The table lists the density and volume per atom of 8 crystals of space group P4/mmm, calculated with PET-MAD-S 1.6 in UPET. The mean atomic mass is not a calculated result but follows directly from the chemical formula.

```
crystal,mean atomic mass (u),density (g/cm³),volume per atom (Å³)
Tl2GeSnCl6,81.3,4.410,30.6
LaSc2S4Br,54.6,3.051,29.7
Sb,121.8,6.906,29.3
MoTeS6,52.0,2.984,28.9
Sc2AlGaAs4,60.8,5.058,20.0
ScHfRu2,106.4,10.574,16.7
ZrHf3C4,84.3,11.062,12.7
TiInN2,47.7,7.097,11.2
```

Crystals with a larger volume per atom tend to have a lower density. An exception to this tendency is Tl2GeSnCl6: its volume per atom is larger than that of MoTeS6 (30.6 Å³ against 28.9 Å³), yet its density is higher (4.410 g/cm³ against 2.984 g/cm³).

For Tl2GeSnCl6, the volume per atom is larger than for MoTeS6, yet the density is higher. This follows from the heavier atoms of Tl2GeSnCl6, with a mean atomic mass of 81.3 u compared with 52.0 u. Among the listed crystals, the volume per atom of Tl2GeSnCl6 is largest and that of TiInN2 is smallest, with 30.6 Å³ and 11.2 Å³ respectively.